Calculated volume per atom and band gap of crystals that contain potassium

This table summarizes volume per atom and band gap of 11 crystals that contain potassium, as computed at the WC level with SIESTA 5.4.2.

| crystal | structure | volume per atom (Å³) | band gap (eV) |
|---|---|---|---|
| CsK4 | C2/m | 66.991 | 0.0 |
| KTaO3 | cubic perovskite | 12.657 | 2.0 |
| KNbO3 | P4mm | 12.848 | 1.4 |
| KYHf2S6 | Amm2 | 24.117 | 0.5 |
| KNaGeAs2 | Ima2 | 28.259 | 0.6 |
| KNa3Cl4 | Pm-3m | 24.921 | 4.8 |
| KLiTe | P4/nmm | 29.443 | 2.5 |
| KFe2BiAs | I4mm | 21.278 | 0.0 |
| Rb2KInF6 | Fm-3m | 19.159 | 5.4 |
| K2AlAuI6 | P4/mmm | 37.444 | 0.0 |
| KSrTi2O6 | P4/mmm | 11.894 | 0.0 |

Across these crystals, volume per atom does not follow band gap in any evident way.